### Calculated maximum shift of a host atom, density of states near the Fermi level and outward shift of the neighbours of point defects in crystals that contain cobalt

This table brings together the maximum shift of a host atom, density of states near the Fermi level and outward shift of the neighbours of 8 point defects in crystals that contain cobalt. The numbers come from calculations with PBEsol in VASP.

```
crystal    crystal structure                                                defect  max. shift of a host atom (Å)  DOS within 0.4 eV of the Fermi level (states/eV per atom)  mean outward shift of neighbours (Å)
TiCoSi                 P-62m  Si vacancy (next to 6 Co and 3 Ti), cell of 26 atoms                            0.5                                                        0.8                                  -0.2
Co2NiS4               spinel                    S-on-Ni antisite, cell of 28 atoms                            0.2                                                        0.5                                   0.2
CoNi3Si8                Cmmm            Ni vacancy (site 2 of 2), cell of 23 atoms                            0.2                                                        0.3                                  -0.1
Al4CoIr               P4/mmm                          Ir vacancy, cell of 23 atoms                            0.1                                                        0.4                                   0.0
Fe7Co                  Im-3m           Fe vacancy (next to 8 Fe), cell of 31 atoms                            0.1                                                        0.9                                  -0.1
TiCoNiSi6               P3m1                   Ni-on-Co antisite, cell of 36 atoms                            0.0                                                        0.3                                   0.0
Co3NiSi8                Cmmm    Co-on-Si antisite (next to 4 Co), cell of 24 atoms                            0.0                                                        0.4                                   0.0
Co2NiPt               P4/mmm                   Co-on-Ni antisite, cell of 32 atoms                            0.0                                                        1.2                                   0.0
```

There is no clear link between the density of states near the Fermi level and the outward shift of the neighbours in these results. Splitting the table helps here: crystals that contain silicon (4 of them) average 0.5 states/eV per atom in density of states near the Fermi level, the remaining ones 0.8 states/eV per atom.